Each row gives distance to the site's neighbours and density of states near the Fermi level for one of 11 point defects in crystals that contain sulfur. The numbers were calculated with r2SCAN, using VASP 6.6.1.

```
crystal    crystal structure                            defect  mean distance to neighbours (Å)  DOS within 0.4 eV of the Fermi level (states/eV per atom)
NbSnS2              P6_3/mmc                             25% O                             2.22                                                       0.29
ReMoTe2S2               Imm2        Br-doped, cell of 24 atoms                             2.80                                                       0.31
TiS                NiAs type                          12.5% Se                             2.56                                                       0.63
GaCuS2                  R-3m        Sn-doped, cell of 28 atoms                             2.62                                                       0.29
TaSnS4                     –  Y-doped, sheet, cell of 36 atoms                             2.72                                                       0.25
Hf2TeSe2S                  –                   12.5% Nb, sheet                             2.66                                                       0.30
CuAsS                   Pnma                             25% P                             2.30                                                       0.08
Ge3C2S2                   P3        Sb-doped, cell of 28 atoms                             2.56                                                       0.10
Cu3AsS4                P-43m         P-doped, cell of 32 atoms                             2.24                                                       0.37
TiSnSe2S2                  –                     25% Bi, sheet                             2.80                                                       0.25
Co2CuS4               spinel                          12.5% Si                             2.29                                                       0.42
```

TiS with 12.5% Se has the highest density of states near the Fermi level here (0.63 states/eV per atom). CuAsS with 25% P has the lowest (0.08 states/eV per atom). The density of states near the Fermi level does not follow the distance to the site's neighbours in any obvious way. CuAsS with 25% P has a distance to the site's neighbours of 2.30 Å and Co2CuS4 with 12.5% Si one of 2.29 Å. Their density of states near the Fermi level values, 0.08 states/eV per atom and 0.42 states/eV per atom, lie well apart.